Computed distance to the site's neighbours and change in volume per atom of point defects in crystals that contain gallium

We calculated the distance to the site's neighbours and change in volume per atom of 10 point defects in crystals that contain gallium with r2SCAN, using the unnamed plane-wave code, and collected the results in the table below.

```json
[
  {"crystal": "Al2GaB3N6", "crystal structure": "P3m1", "defect": "Ge-doped, cell of 48 atoms", "mean distance to neighbours (Å)": 1.9205, "change in volume (%)": 3.185},
  {"crystal": "NbGaO4", "crystal structure": "C2/m", "defect": "Al-doped, cell of 36 atoms", "mean distance to neighbours (Å)": 1.9213, "change in volume (%)": -0.933},
  {"crystal": "Ga6PN5", "crystal structure": "Cm", "defect": "O-doped, cell of 24 atoms", "mean distance to neighbours (Å)": 2.0562, "change in volume (%)": 1.313},
  {"crystal": "GaCuS2", "crystal structure": "Pmn2_1", "defect": "25% Ge", "mean distance to neighbours (Å)": 2.4678, "change in volume (%)": 2.338},
  {"crystal": "LaGa2PtIr", "crystal structure": "Cmme", "defect": "Au-doped, cell of 30 atoms", "mean distance to neighbours (Å)": 2.6113, "change in volume (%)": 0.584},
  {"crystal": "GaFe2AgTe4", "crystal structure": "I-42m", "defect": "Li-doped, cell of 32 atoms", "mean distance to neighbours (Å)": 2.7005, "change in volume (%)": 0.313},
  {"crystal": "GaIn2Sb3", "crystal structure": "Imm2", "defect": "Se-doped, cell of 30 atoms", "mean distance to neighbours (Å)": 2.7383, "change in volume (%)": 0.207},
  {"crystal": "GaAs", "crystal structure": "wurtzite", "defect": "Te-doped, cell of 36 atoms", "mean distance to neighbours (Å)": 2.8052, "change in volume (%)": 2.822},
  {"crystal": "Ga3In3SbAs5", "crystal structure": "P3m1", "defect": "Te-doped, cell of 48 atoms", "mean distance to neighbours (Å)": 2.8070, "change in volume (%)": 1.724},
  {"crystal": "GaTe", "crystal structure": "rock salt", "defect": "Ge-doped, cell of 54 atoms", "mean distance to neighbours (Å)": 2.9491, "change in volume (%)": 0.178}
]
```

The change in volume per atom and the distance to the site's neighbours appear unrelated in this table, at least in any clear way. The change in volume per atom is largest for Ge-doped Al2GaB3N6 (3.185 %) and smallest for Al-doped NbGaO4 (-0.933 %).